The table covers 10 crystals of space group Pm. Their densities were obtained from calculations with r2SCAN in VASP. Mean atomic masses are taken from the chemical formula, not calculated.

```
crystal,mean atomic mass (u),density (g/cm³)
NiPd3Si3Ge,66.85,7.692
Cu2Ag10Sn3Sb,105.23,9.594
Hf2Ta3NbC6,88.73,12.759
Si7GeSn12,84.69,4.876
InAg7AuSn,118.56,10.412
AlIn3SbAsP2,78.76,4.813
ZrHf5N4,103.97,12.429
LaTi3Si4,49.36,4.597
Hf2Ti2CN,79.79,9.298
ZrTa2NiSi4,78.02,8.294
```

Across the table, mean atomic mass and density largely rise together. The trend does not hold for Cu2Ag10Sn3Sb compared with Hf2Ta3NbC6. With a mean atomic mass of 105.23 u against 88.73 u, Cu2Ag10Sn3Sb still has the lower density, 9.594 g/cm³ against 12.759 g/cm³.

Volume per atom: 18.21 Å³ for Cu2Ag10Sn3Sb, 11.55 Å³ for Hf2Ta3NbC6. This difference is large enough that Cu2Ag10Sn3Sb is less dense even though its atoms are heavier. Si7GeSn12 and ZrTa2NiSi4 also depart from the trend. The mean atomic mass of Si7GeSn12 is higher, 84.69 u compared with 78.02 u, but its density of 4.876 g/cm³ is lower than the 8.294 g/cm³ of ZrTa2NiSi4. The lower density of Si7GeSn12 relative to ZrTa2NiSi4 comes from its volume per atom (28.84 Å³ against 15.62 Å³), which outweighs its higher mean atomic mass. A similar mean atomic mass does not imply a similar density: AlIn3SbAsP2 has 78.76 u and 4.813 g/cm³, Hf2Ti2CN has 79.79 u and 9.298 g/cm³.